### Density and volume per atom of elemental crystals

For 14 elemental crystals, the density and volume per atom listed here come from calculations with BLYP+D4, carried out in VASP.

```
crystal  structure  density (g/cm³)  volume per atom (Å³)
C             C2/m             2.38                   8.4
Si        I4_1/amd             3.05                  15.3
Ge          I4/mmm             5.36                  22.5
V              P-1             6.37                  13.3
Zr             hcp             6.43                  23.6
Zn             bcc             7.03                  15.4
Sn          I4/mmm             7.03                  28.0
Sb             bcc             7.35                  27.5
Gd             hcp             8.06                  32.4
Au             hcp            18.14                  18.0
W              fcc            18.63                  16.4
Pt             bcc            20.39                  15.9
Pt             fcc            20.61                  15.7
Os             hcp            21.83                  14.5
```

Knowing the density of a crystal here says little about its volume per atom, as the two do not follow each other in any clear way. Density follows directly from two numbers: the mean atomic mass divided by the volume per atom. With the mass in u and the volume in Å³, multiplying by 1.6605 gives the result in g/cm³. The highest density in the table belongs to Os, at 21.83 g/cm³, while C sits at the other end with 2.38 g/cm³.